Mean nearest-neighbour distance and band gap of crystals that contain oxygen: calculated values

The table lists the mean nearest-neighbour distance and band gap of 10 crystals that contain oxygen, as calculated with MS2 in VASP 6.6.1.

| crystal | structure | mean nearest-neighbour distance (Å) | band gap (eV) |
|---|---|---|---|
| La2O3 | P-3m1 | 2.4271 | 4.01 |
| Nb4P2O | P-6m2 | 2.2687 | 0.00 |
| Nb4N2O | P-6m2 | 2.1488 | 0.00 |
| Sr2HfTiO6 | P4/mmm | 2.1455 | 2.78 |
| Sr2TaAlO6 | Fm-3m | 2.0854 | 3.83 |
| ZrHf3O8 | P-42m | 2.0472 | 4.72 |
| NbWO4 | I-4m2 | 2.0017 | 0.00 |
| MgHfO3 | P4mm | 2.0015 | 2.29 |
| SnO2 | P6_222 | 1.9269 | 2.34 |
| WO3 | P4/nmm | 1.8326 | 0.69 |

No consistent trend of the mean nearest-neighbour distance with the band gap could be identified in the table. The smallest mean nearest-neighbour distance was calculated for WO3 and the largest for La2O3, with values of 1.8326 Å and 2.4271 Å respectively.